Silicon-doped crystals that contain arsenic and their maximum gap near the Fermi level, change in volume per atom and substitution energy

Below you'll find 9 silicon-doped crystals that contain arsenic with their maximum gap near the Fermi level, change in volume per atom and substitution energy. These are calculated values. The method was PBEsol, run in the unnamed plane-wave code.

```
crystal        crystal structure                      defect  max. gap near the Fermi level (eV)  change in volume (%)  substitution energy (eV)
BeSnAs2                    I-42d  Si-doped, cell of 32 atoms                                0.62                -1.862                       0.0
ZnGeAs2                    I-42d  Si-doped, cell of 40 atoms                                0.25                -0.495                      -0.2
GaAlAs2                       Cm  Si-doped, cell of 36 atoms                                1.09                -0.298                       1.4
Ga5As3P2                     R3m  Si-doped, cell of 40 atoms                                0.64                -0.224                       1.2
AlGa5As3P3                    Pm  Si-doped, cell of 24 atoms                                0.85                -0.184                       1.6
Al2InAsP2                   P3m1  Si-doped, cell of 54 atoms                                1.14                -0.041                       2.0
AlAuAsBr                      Cc  Si-doped, cell of 32 atoms                                0.75                 0.095                       1.9
Al3Ga2InAs3P3                 Cm  Si-doped, cell of 36 atoms                                1.20                 0.554                       1.9
Al4Ga4As3P5                   Cm  Si-doped, cell of 32 atoms                                0.97                 0.626                       2.0
```

Crystals with a larger change in volume per atom mostly have a higher substitution energy as well. It is a tendency, not a strict rule. Against this, Si-doped Al3Ga2InAs3P3 has a larger change in volume per atom than Si-doped Al2InAsP2 (0.554 % against -0.041 %). Its substitution energy, 1.9 eV, is lower than that of Si-doped Al2InAsP2, 2.0 eV. The mean substitution energy is 1.8 eV for the 6 crystals that contain aluminium. It is 0.3 eV for all others.

The defects are neutral. Their energies are for atoms exchanged with the pure elements.